Computed ionisation energy, electron affinity and minimum direct gap across films with (11-20) faces

Calculated with LDA in GPAW 26.7.0, the ionisation energy, electron affinity and minimum direct gap of 7 films with (11-20) faces are collected in the table below. Prior to the calculations, each structure was relaxed with HSE06.

```
crystal            crystal structure    film  ionisation energy (eV)  electron affinity (eV)  minimum direct gap (eV)
MgS(11-20)                  wurtzite  18.1 Å                    6.72                   3.564                     3.16
RbGaSbH(11-20)                  P3m1  10.9 Å                    4.16                   2.778                     1.64
SrGeTeO6(11-20)                 P312   7.6 Å                    6.97                   5.290                     1.68
Zn2BeTeSe2(11-20)               P3m1   9.9 Å                    5.77                   4.031                     1.74
AlBPN(11-20)                    P3m1   4.7 Å                    5.54                   4.173                     1.48
ZnAlPS(11-20)                    R3m  17.2 Å                    5.95                   4.098                     2.06
ZnAlSbTe(11-20)                  R3m   8.7 Å                    5.19                   3.862                     1.67
```

At the top of the ionisation energy range sits SrGeTeO6(11-20) with 6.97 eV. At the bottom is RbGaSbH(11-20) with 4.16 eV. By and large, ionisation energy increases along with minimum direct gap across these crystals. Compare ZnAlPS(11-20) with SrGeTeO6(11-20). The minimum direct gap of ZnAlPS(11-20) is larger (2.06 eV against 1.68 eV), yet its ionisation energy (5.95 eV) is lower than that of SrGeTeO6(11-20) (6.97 eV). Close in minimum direct gap (1.68 eV vs. 1.67 eV), SrGeTeO6(11-20) and ZnAlSbTe(11-20) still differ clearly in ionisation energy: 6.97 eV against 5.19 eV.